Computed values of mean nearest-neighbour distance and maximum zone-centre phonon frequency without LO shift for crystals that contain sulfur

The table lists the mean nearest-neighbour distance and maximum zone-centre phonon frequency without LO shift of 17 crystals that contain sulfur, calculated with Stillinger-Weber in LAMMPS 22 Jul 2025.

| crystal | mean nearest-neighbour distance (Å) | max. phonon at Γ, no LO shift (cm⁻¹) |
|---|---|---|
| Zn4SeS3 (Pmm2) | 2.36 | 460.5 |
| Zn7HgSe2S6 (Cm) | 2.38 | 460.0 |
| Zn3Cd3SeS5 (P3m1) | 2.40 | 445.1 |
| Zn5Cd3Se3S5 (Cm) | 2.41 | 440.2 |
| Zn3Hg3TeS5 (P3m1) | 2.42 | 441.5 |
| ZnHg3S4 (Cm) | 2.44 | 417.4 |
| Zn4TeSe2S (Pmm2) | 2.46 | 427.7 |
| Zn4Te2SeS (P3m1) | 2.47 | 413.6 |
| Zn3HgTe2SeS (P3m1) | 2.51 | 411.3 |
| Cd7HgS8 (Cm) | 2.53 | 379.5 |
| Zn3Cd3Te4S2 (Pm) | 2.55 | 401.9 |
| Zn4Cd4Te5S3 (P3m1) | 2.55 | 438.2 |
| Cd4Se3S (P-43m) | 2.57 | 344.4 |
| Hg6TeSe3S2 (Pm) | 2.59 | 333.4 |
| Hg2TeS (P6_3mc) | 2.60 | 328.8 |
| Cd6Te3SeS2 (P31m) | 2.62 | 340.0 |
| Cd2Hg2Te3S (Pm) | 2.67 | 328.9 |

Cd2Hg2Te3S has the largest mean nearest-neighbour distance in the table, 2.67 Å. The smallest value, 2.36 Å, belongs to Zn4SeS3. In general, the mean nearest-neighbour distance is smaller where the maximum zone-centre phonon frequency without LO shift is higher. Zn4Cd4Te5S3 and Zn4Te2SeS are one exception. Zn4Cd4Te5S3 has the higher maximum zone-centre phonon frequency without LO shift of the two, 438.2 cm⁻¹ compared with 413.6 cm⁻¹, while its mean nearest-neighbour distance, 2.55 Å, is larger than that of Zn4Te2SeS, 2.47 Å.